Each row gives one of 12 crystals with the zinc-blende structure, with the lattice parameter a, density and formation energy calculated with PET-OMat-S in UPET 0.3.1.

```
crystal  a (Å)  density (g/cm³)  formation energy (eV/atom)
CdTe      6.63              5.5                       -0.46
CdSe      6.21              5.3                       -0.62
YS        6.13              3.5                       -1.59
AgCl      6.05              4.3                       -0.59
CdS       5.94              4.6                       -0.65
CrSe      5.81              4.4                       -0.17
RhGe      5.51              7.0                       -0.01
WP        5.43              8.9                        0.57
PtS       5.41              9.5                        0.01
RuSi      5.32              5.7                        0.30
NiSi      5.14              4.2                        0.24
MoC       4.68              7.0                        0.40
```

Of the crystals listed, CdTe has the largest lattice parameter a, at 6.63 Å, and MoC the smallest, at 4.68 Å. A higher formation energy mostly goes with a smaller lattice parameter a. Compared with CdS, CdTe has the higher formation energy (-0.46 eV/atom against -0.65 eV/atom) and still the larger lattice parameter a (6.63 Å against 5.94 Å). The tendency also fails for WP compared with NiSi. Although WP has a higher formation energy, 0.57 eV/atom against 0.24 eV/atom, its lattice parameter a is larger: 5.43 Å against 5.14 Å.